Density of states near the Fermi level, minimum optical phonon frequency, formation energy and density in a set of crystals with the Heusler structure

We list 9 crystals with the Heusler structure in the table below. Each row shows the density of states near the Fermi level, minimum optical phonon frequency, formation energy and density of one crystal. These values were computed with LDA in GPAW 26.7.0.

<table>
<tr><th>crystal</th><th>DOS within 0.2 eV of the Fermi level (states/eV per atom)</th><th>min. optical phonon at Γ (cm⁻¹)</th><th>formation energy (eV/atom)</th><th>density (g/cm³)</th></tr>
<tr><td>Ca2AgAu</td><td>0.65</td><td>58.3</td><td>-0.575</td><td>7.18</td></tr>
<tr><td>AlGaNi2</td><td>0.40</td><td>162.2</td><td>-0.569</td><td>7.76</td></tr>
<tr><td>Mg2AgAu</td><td>0.26</td><td>82.1</td><td>-0.487</td><td>8.77</td></tr>
<tr><td>Al2NiCu</td><td>0.22</td><td>145.0</td><td>-0.475</td><td>6.16</td></tr>
<tr><td>YAg2Sn</td><td>0.32</td><td>97.0</td><td>-0.442</td><td>8.84</td></tr>
<tr><td>Li2CuBi</td><td>0.33</td><td>45.6</td><td>-0.220</td><td>7.54</td></tr>
<tr><td>Cd2AgAu</td><td>0.24</td><td>91.1</td><td>-0.163</td><td>12.59</td></tr>
<tr><td>ZrZnAg2</td><td>0.34</td><td>117.2</td><td>-0.147</td><td>9.31</td></tr>
<tr><td>NbAlCu2</td><td>0.71</td><td>147.2</td><td>-0.082</td><td>7.65</td></tr>
</table>

No crystal in the table has a minimum optical phonon frequency above that of AlGaNi2, which is 162.2 cm⁻¹. None has a minimum optical phonon frequency below that of Li2CuBi, which is 45.6 cm⁻¹. Knowing the formation energy of a crystal here says little about its minimum optical phonon frequency. The mean minimum optical phonon frequency is 151.5 cm⁻¹ for the 3 crystals that contain aluminium. It is 81.9 cm⁻¹ for all other crystals. The formation energy is almost equal for Ca2AgAu (-0.575 eV/atom) and AlGaNi2 (-0.569 eV/atom). The minimum optical phonon frequency is not. It is 58.3 cm⁻¹ for Ca2AgAu and 162.2 cm⁻¹ for AlGaNi2.